The table below lists the band gaps of 15 crystals that contain scandium, as calculated with LDA in SIESTA 5.4.2. A prior relaxation with r2SCAN+rVV10 provided the crystal structures on which these calculations are based. The mean atomic mass listed here is derived from the formula, not computed by the workflow.

| crystal | structure | mean atomic mass (u) | band gap (eV) |
|---|---|---|---|
| Sc6Sn3Te11Se | Cm | 100 | 0.44 |
| Sc2Ge2Se5 | P-3m1 | 70 | 0.81 |
| Sc2Ge3Te4Se2 | R3m | 89 | 0.00 |
| ScFeO3 | P4mm | 30 | 0.49 |
| ScBN2 | Pmma | 21 | 0.25 |
| ScGe2SbTe5 | P3m1 | 106 | 0.42 |
| Sc2TeSeS | Cm | 66 | 0.21 |
| ScBN2 | P-3m1 | 21 | 0.00 |
| Sc4Te2Se3S | Cm | 70 | 0.21 |
| ScBN2 | Aem2 | 21 | 0.00 |
| Sc2Ge2Te5 | P-3m1 | 97 | 0.68 |
| Sc2TeSe2 | R3m | 75 | 0.38 |
| ScGe2SbTe5 | R3m | 106 | 0.00 |
| Sc4Te2SeS3 | Cm | 61 | 0.22 |
| Sc4In2Sb3N3 | P3m1 | 68 | 0.00 |

No clear connection between the band gap and the mean atomic mass can be seen in these results. If the crystals that contain nitrogen are taken separately, their 4 values of band gap average 0.06 eV, whereas the others average 0.35 eV.